## Point defects in crystals that contain niobium: maximum gap near the Fermi level and maximum atomic spin moment

This section reports calculated maximum gap near the Fermi level and maximum atomic spin moment for 9 point defects in crystals that contain niobium. All values come from r2SCAN calculations carried out in VASP. The geometries used here are not relaxed with the same method as the properties. They come from an earlier relaxation with PBEsol.

```
crystal	crystal structure	defect	max. gap near the Fermi level (eV)	max. spin moment of an atom (μB)
LiNbO2	P6_3/mmc	Mo-doped, cell of 32 atoms	1.363	0.4
Li2TaNbO6	R3	Nb vacancy, cell of 39 atoms	1.811	0.9
YNbO4	C2/c	12.5% N	2.075	0.5
La3NbO7	Pnma	Eu-doped, cell of 44 atoms	2.224	5.9
ScNbSi2O8	I-4m2	Nb-on-Si antisite (site 2 of 2), cell of 36 atoms	3.314	0.3
NaLiTaNbO6	R3	Na vacancy, cell of 39 atoms	3.414	0.1
LiNbO3	R3c	Li vacancy, cell of 39 atoms	3.632	0.1
LaYNb2O8	C2	Ti-doped, cell of 24 atoms	3.830	0.2
Y2TaNbO8	C2	Ba-doped, cell of 24 atoms	3.932	0.2
```

On balance, a larger maximum atomic spin moment goes with a smaller maximum gap near the Fermi level in this set. One departure from the trend involves Eu-doped La3NbO7 and Mo-doped LiNbO2. The maximum atomic spin moment is 5.9 μB for Eu-doped La3NbO7 and 0.4 μB for Mo-doped LiNbO2, whereas the maximum gap near the Fermi level is 2.224 eV and 1.363 eV respectively, so the maximum gap near the Fermi level of Eu-doped La3NbO7 is larger despite its larger maximum atomic spin moment.